Notes on electron affinity, band gap and ionisation energy of single layers

Below are the electron affinity, band gap and ionisation energy for 15 single layers. All values are my own calculations, done with optB86b-vdW in VASP. The geometries come from an earlier relaxation with PBE+D3(BJ).

| crystal | electron affinity (eV) | band gap (eV) | ionisation energy (eV) |
|---|---|---|---|
| Sb2Te3 | 4.144 | 0.779 | 4.9 |
| HfSe2 | 5.617 | 0.865 | 6.5 |
| Bi2Te3 | 4.463 | 1.054 | 5.5 |
| Zr2HfS6 | 5.396 | 1.103 | 6.5 |
| AgNO2 | 5.236 | 1.325 | 6.6 |
| TaReS4 | 4.520 | 1.346 | 5.9 |
| InSe | 4.542 | 1.614 | 6.2 |
| GeP | 4.082 | 1.643 | 5.7 |
| MoS2 | 4.290 | 1.790 | 6.1 |
| WMoS4 | 4.167 | 1.798 | 6.0 |
| GaSe | 4.026 | 1.983 | 6.0 |
| GaS | 3.913 | 2.529 | 6.4 |
| CaH2O2 | 1.614 | 3.398 | 5.0 |
| ZnWO4 | 4.281 | 3.545 | 7.8 |
| MgCdCl4 | 3.852 | 4.169 | 8.0 |

As a rule in this table, a larger band gap goes together with a smaller electron affinity. An exception is InSe: its band gap is larger than that of Sb2Te3 (1.614 eV against 0.779 eV), yet its electron affinity is larger (4.542 eV against 4.144 eV). HfSe2 has the largest electron affinity in the table, 5.617 eV, and CaH2O2 has the smallest electron affinity, 1.614 eV.